We calculated the estimated Vickers hardness and density of 6 crystals that contain silicon with PET-OMat-S. The calculations were run in UPET. The results are in the table.

```
crystal             estimated Vickers hardness (GPa)  density (g/cm³)
Si3C (Cmcm)                                    11.86            2.658
Si14GeSn (Cm)                                   8.17            2.832
Si7Ge5 (Cm)                                     8.07            3.574
Si3Ge3Sn2C2 (Cm)                                7.70            4.895
Si5Ge6Sn (Cm)                                   7.06            4.165
SiSn (zinc blende)                              5.52            4.355
```

There is a trend in the table. Crystals with a higher density tend to have a lower estimated Vickers hardness. The trend does not hold for Si3Ge3Sn2C2 and Si5Ge6Sn. Si3Ge3Sn2C2 has a density of 4.895 g/cm³ and Si5Ge6Sn one of 4.165 g/cm³. Still, the estimated Vickers hardness of Si3Ge3Sn2C2 is higher: 7.70 GPa against 7.06 GPa. Si3C has the highest estimated Vickers hardness in the table, at 11.86 GPa. SiSn has the lowest estimated Vickers hardness, at 5.52 GPa.